Each of the 13 crystals that contain manganese in this table has its Young's modulus, density and Poisson's ratio given, calculated with PET-OMat-S in UPET.

| crystal | structure | Young's modulus (GPa) | density (g/cm³) | Poisson's ratio |
|---|---|---|---|---|
| MnFe3B2 | Fmm2 | 297.12 | 7.488 | 0.181 |
| MnFeB | P4/nbm | 300.82 | 7.575 | 0.208 |
| NaMnO2 | C2/m | 151.46 | 4.025 | 0.214 |
| MnNiP2 | P-3m1 | 193.67 | 5.798 | 0.282 |
| MnFe3 | R-3m | 212.21 | 8.255 | 0.292 |
| MnFe3Pd2Pt2 | P4mm | 184.82 | 12.088 | 0.302 |
| Mn2Re2O7 | Fd-3m | 195.90 | 7.417 | 0.302 |
| TiVMnCo | P4mm | 205.91 | 7.069 | 0.315 |
| MnPd2Ru | Pmmm | 175.37 | 10.453 | 0.328 |
| LiMnAsO4 | I-4 | 45.97 | 3.345 | 0.346 |
| ZrMnOsW | I-4m2 | 178.54 | 13.807 | 0.360 |
| MnGa2O4 | spinel | 130.80 | 5.415 | 0.361 |
| LaMn4In8 | I4/mmm | 126.46 | 8.450 | 0.372 |

The density ranges from 3.345 g/cm³ for LiMnAsO4 up to 13.807 g/cm³ for ZrMnOsW. Sorting by density does not bring the Young's modulus into any clear order. Split the table: 4 crystals contain oxygen. Their mean density is 5.051 g/cm³, against 8.998 g/cm³ for the rest.